The table lists the band gap and mean nearest-neighbour distance of 15 crystals that contain oxygen, calculated with AM05 in VASP 6.6.1.

| crystal | band gap (eV) | mean nearest-neighbour distance (Å) |
|---|---|---|
| SrNbSeO2 (P4/mmm) | 0.00 | 2.315 |
| Cs2CuAgO2 (C2/m) | 1.33 | 2.255 |
| Ba2ZrSnO6 (P4/mmm) | 2.34 | 2.241 |
| ZrO (P-62m) | 0.00 | 2.172 |
| Ba2SrCaNb2O9 (P-3m1) | 2.89 | 2.155 |
| Ca2TiSnO6 (P4/mmm) | 1.74 | 2.098 |
| Sr2ZrTiO6 (Pmm2) | 2.53 | 2.077 |
| CaTi2PbO6 (I-42m) | 1.85 | 2.071 |
| ZrO2 (Pca2_1) | 3.86 | 2.067 |
| SrTiBi2O6 (R32) | 0.76 | 2.059 |
| TaAlGe2O6 (Fm-3m) | 2.03 | 2.044 |
| Sc2AlInO6 (R3) | 3.83 | 1.981 |
| YAlO3 (R-3c) | 5.07 | 1.957 |
| ZrSiO4 (I4_1/amd) | 4.69 | 1.716 |
| BPO4 (I-4) | 7.45 | 1.478 |

A larger band gap tends to go with a smaller mean nearest-neighbour distance. Against this, Ba2ZrSnO6 has a larger band gap than SrTiBi2O6 (2.34 eV against 0.76 eV) but a larger mean nearest-neighbour distance (2.241 Å against 2.059 Å).

With AM05, calculated band gaps are usually smaller than those measured.